Listed below are the density of states near the Fermi level and maximum atomic spin moment of 8 point defects in crystals that contain iron. All values were calculated with MS2 in VASP. All crystal structures were relaxed beforehand with PBEsol.

```
crystal,crystal structure,defect,DOS within 0.4 eV of the Fermi level (states/eV per atom),max. spin moment of an atom (μB)
VFe2Sn,Heusler,25% Sb,0.6,0.68
LaFeNi4,P-6m2,12.5% Co,0.8,2.77
Fe2Co3Cu3,P-4m2,16.7% Ni,0.6,2.83
FeCoNiPd,Pmmm,25% Au,0.4,3.08
FeNi6Sb,P4/mmm,"Fe vacancy, cell of 31 atoms",0.6,3.10
AlFeCu3Pd3,P-4m2,16.7% Ga,0.5,3.17
MnFePdSi,F-43m,25% Pt,0.4,3.35
GeFe2O4,spinel,"In-doped, cell of 28 atoms",0.3,3.70
```

In the table, the largest maximum atomic spin moment belongs to In-doped GeFe2O4 (3.70 μB) and the smallest maximum atomic spin moment to VFe2Sn with 25% Sb (0.68 μB). In general, the maximum atomic spin moment is smaller for crystals whose density of states near the Fermi level is higher. AlFeCu3Pd3 with 16.7% Ga runs against this tendency: its density of states near the Fermi level is higher than that of FeCoNiPd with 25% Au (0.5 states/eV per atom vs. 0.4 states/eV per atom), but its maximum atomic spin moment is larger (3.17 μB vs. 3.08 μB).